In this example we look at 11 crystals of three elements. For each of them the table gives the Debye temperature and Poisson's ratio, all calculated with SevenNet-0 using SevenNet.

\begin{tabular}{lrrr}
\hline
crystal & structure & elastic Debye temperature (K) & Poisson's ratio \\
\hline
TaNb3N4 & C2 & 579 & 0.3012 \\
ZrTaC2 & P4/mmm & 551 & 0.2884 \\
TiWC & P3m1 & 427 & 0.3159 \\
Mn2SiGe & P2\_1 & 392 & 0.3189 \\
In4SiO8 & C2/m & 389 & 0.3070 \\
HfGeO4 & C2/m & 352 & 0.3695 \\
La3AlO6 & R-3 & 341 & 0.3570 \\
YTeO & Cmce & 250 & 0.3645 \\
HfNbCl6 & Fm-3m & 233 & 0.3089 \\
Cu2AgAu & Pmm2 & 200 & 0.3983 \\
Cu5Au5Sn2 & P2\_1 & 115 & 0.4581 \\
\hline
\end{tabular}

Reading down the column, we find that the Debye temperature is highest for TaNb3N4, at 579 K, and lowest for Cu5Au5Sn2, at 115 K. As a rule of thumb for this table, a higher Poisson's ratio mostly comes with a lower Debye temperature, even if not every pair of crystals follows it. We should not expect the rule to hold for every pair. For HfGeO4 and HfNbCl6, the Poisson's ratio values are 0.3695 and 0.3089, so HfGeO4 has the higher one, but the Debye temperature values are 352 K and 233 K, and the Debye temperature of HfGeO4 is higher. TaNb3N4 and In4SiO8 are close in Poisson's ratio, at 0.3012 and 0.3070, but they differ clearly in Debye temperature, which is 579 K for TaNb3N4 and 389 K for In4SiO8.